**Overview of films that contain sulfur with calculated electron affinity and minimum direct gap**

Below are 10 films that contain sulfur, each with its electron affinity and minimum direct gap as calculated with LDA in GPAW 26.7.0. A relaxation with PBEsol precedes these calculations and supplies the crystal structures.

```
crystal	crystal structure	film	electron affinity (eV)	minimum direct gap (eV)
GaCuS2(11-20)	P3m1	3.7 Å	3.81	2.0
AgGaS2(110)	I-42d	4.0 Å	4.05	2.6
TeS2(10-11)	–	10 Å, S at the surface	5.25	0.5
ZnBeTeS(010)	Cm	7.7 Å	3.42	2.6
ScInS2(11-20)	–	7 Å, S at the surface	4.26	1.2
In2CS(11-20)	R3m	7.6 Å	4.60	0.7
Sn2TeS(010)	Cm	4.3 Å	3.76	1.3
InS(001)	Pnnm	5.9 Å	4.88	0.9
MgCdS2(11-20)	P3m1	6.1 Å	4.02	2.5
ScInTeS(11-20)	–	7 Å, Te at the surface	4.18	0.8
```

Of all entries, TeS2(10-11) reaches the largest electron affinity (5.25 eV), while ZnBeTeS(010) shows the smallest (3.42 eV). Ranking the crystals by minimum direct gap and by electron affinity gives broadly opposite orders, with a larger minimum direct gap usually meaning a smaller electron affinity. AgGaS2(110) departs from this tendency: its minimum direct gap is larger than that of Sn2TeS(010) (2.6 eV against 1.3 eV), yet its electron affinity is larger (4.05 eV against 3.76 eV).